# Calculated values of Poisson's ratio and transverse speed of sound for crystals of space group Pm-3m

Calculations with PBEsol, carried out in VASP, gave the Poisson's ratio and transverse speed of sound of 12 crystals of space group Pm-3m shown in the table. The mean atomic mass was not calculated but followed directly from the formula of each crystal.

```
crystal   Poisson's ratio  transverse speed of sound (km/s)  mean atomic mass (u)
Ca3SbCl3            0.237                             2.818                  49.8
Fe4N                0.326                             2.863                  47.5
K3NaI4              0.286                             1.405                  81.0
Ca3GeP              0.248                             3.054                  44.8
Cs3NaF4             0.308                             1.690                  62.2
Ca3CdO4             0.248                             4.005                  37.1
La4Se3S             0.299                             2.415                 103.1
Ag4I3Br             0.373                             1.371                 111.5
Ba3MgO4             0.284                             2.763                  62.5
YSc3Sb4             0.270                             2.549                  88.9
Ta3NbB4             0.232                             3.814                  84.9
Mg3CdO4             0.256                             4.298                  31.2
```

Among these crystals, the Poisson's ratio reached its maximum of 0.373 for Ag4I3Br and its minimum of 0.232 for Ta3NbB4. When the crystals were compared pairwise, the one with the higher Poisson's ratio usually had the lower transverse speed of sound. The trend was broken by Fe4N and K3NaI4: although the Poisson's ratio was higher for Fe4N (0.326) than for K3NaI4 (0.286), the transverse speed of sound of Fe4N was higher, at 2.863 km/s against 1.405 km/s. For the 3 crystals that contain calcium, the Poisson's ratio averaged 0.244. The other crystals averaged 0.293. The crystals K3NaI4 and Ba3MgO4 had nearly the same Poisson's ratio (0.286 and 0.284) but clearly different values of transverse speed of sound (1.405 km/s and 2.763 km/s).